Table of minimum direct gap, ionisation energy and electron affinity for films that contain bromine

The minimum direct gap, ionisation energy and electron affinity in this table rest on calculations with PBE in CP2K 2026.2 and cover 12 films that contain bromine. The crystal structures come from an earlier relaxation with a different method, PBEsol.

| crystal | crystal structure | film | minimum direct gap (eV) | ionisation energy (eV) | electron affinity (eV) |
|---|---|---|---|---|---|
| Cd2AsBr(11-20) | P3m1 | 6.2 Å | 0.45 | 5.1 | 4.7 |
| SrCaPBr(110) | P4/mmm | 6.1 Å | 1.25 | 3.6 | 2.4 |
| AlAuAsBr(010) | Cc | 13.7 Å | 1.79 | 5.3 | 3.5 |
| SrBrF(100) | P4/nmm | 4.2 Å | 4.89 | 7.3 | 2.4 |
| Cs2NaBr3(11-20) | P-3m1 | 7.1 Å | 3.62 | 5.3 | 1.7 |
| Li4BrCl3(010) | C2/m | 3.6 Å | 5.06 | 7.0 | 2.0 |
| LiBr(10-10) | wurtzite | 14.3 Å | 4.89 | 7.1 | 2.2 |
| CsK3Na2Br6(11-20) | – | 7 Å, Na at the surface | 3.75 | 6.0 | 2.2 |
| Cs2TiBr2Cl4(110) | Imm2 | 18.0 Å | 1.77 | 6.1 | 4.4 |
| Si3GeBr(010) | – | 13 Å, H-capped, Br at the surface | 0.72 | 5.3 | 4.7 |
| GaAgBrN(11-20) | R3m | 10.0 Å | 0.73 | 6.2 | 5.5 |
| Si4Br(111) | – | 13 Å, H-capped, Br at the surface | 1.54 | 5.3 | 4.4 |

The minimum direct gap ranges from 0.45 eV for Cd2AsBr(11-20) to 5.06 eV for Li4BrCl3(010). The table shows a tendency for the electron affinity to be smaller when the minimum direct gap is larger. Against the trend, the electron affinity of SrBrF(100) is larger than that of Cs2NaBr3(11-20), 2.4 eV against 1.7 eV, although its minimum direct gap is larger, 4.89 eV against 3.62 eV.